# Density, volume per atom and formation energy of crystals of space group P-6m2

For 9 crystals of space group P-6m2, the density, volume per atom and formation energy were calculated with PET-OMat-S, using UPET 0.3.1, and the results are collected in the following table. The mean atomic mass is included for reference. It is derived from the formula, not from the calculations.

```
crystal,mean atomic mass (u),density (g/cm³),volume per atom (Å³),formation energy (eV/atom)
In2AgSn2Sb,116.11,7.32,26.3,0.065
Sr2AgAuAs2,104.99,6.83,25.5,-0.855
Rb2HfCdSe4,97.22,4.52,35.8,-0.817
Co3Ir,92.25,12.68,12.1,0.042
ZrCo6Ge5Sn,71.28,8.60,13.8,-0.289
VWN2,65.70,11.42,9.6,-0.794
CoNi2Cu,59.97,9.03,11.0,0.016
ScAlSi,33.34,3.12,17.8,-0.445
Li7Mg,9.11,0.75,20.1,-0.019
```

The largest volume per atom is found for Rb2HfCdSe4 and the smallest for VWN2. In general, a higher density goes together with a smaller volume per atom. In2AgSn2Sb and ScAlSi form an exception: with density values of 7.32 g/cm³ and 3.12 g/cm³, the volume per atom of In2AgSn2Sb (26.3 Å³) is larger than that of ScAlSi (17.8 Å³). The higher density of In2AgSn2Sb despite its larger volume per atom is explained by its higher mean atomic mass, 116.11 u compared with 33.34 u for ScAlSi. Of the crystals in the table, 3 contain cobalt. Their mean volume per atom is 12.3 Å³, and that of the others 22.5 Å³.